**Ionisation energy and minimum direct gap for a set of films with (11-20) faces**

Using VASP with PBE+D3(BJ), we calculated the ionisation energy and minimum direct gap of 9 films with (11-20) faces. Here are the numbers. The geometries come from an earlier relaxation with PBEsol.

```
crystal          crystal structure    film  ionisation energy (eV)  minimum direct gap (eV)
Mg2BrCl3(11-20)              P-6m2   8.6 Å                   6.635                     3.18
Zn3Cd2S5(11-20)                R3m   7.8 Å                   6.119                     2.25
CdZnS2(11-20)                 P3m1   5.9 Å                   6.081                     2.35
Al3AsP2(11-20)                P3m1   7.8 Å                   5.602                     1.43
GaP(11-20)                wurtzite   7.7 Å                   5.529                     1.89
GaCuTeS(11-20)                 R3m   4.0 Å                   5.342                     1.78
ZnSnSbAs(11-20)                R3m  10.6 Å                   4.799                     0.41
GaInSbAs(11-20)                R3m   6.5 Å                   4.721                     0.50
CaGe2(11-20)                P6_3mc   8.0 Å                   4.149                     0.56
```

Crystals with a higher ionisation energy tend to have a larger minimum direct gap as well, though not in every case. For ZnSnSbAs(11-20) against CaGe2(11-20) it works the other way: the higher ionisation energy belongs to ZnSnSbAs(11-20) (4.799 eV against 4.149 eV), but the minimum direct gap of ZnSnSbAs(11-20) is smaller (0.41 eV against 0.56 eV). Among the 3 crystals that contain arsenic, the mean minimum direct gap comes to 0.78 eV. The other crystals reach a mean of 2.00 eV.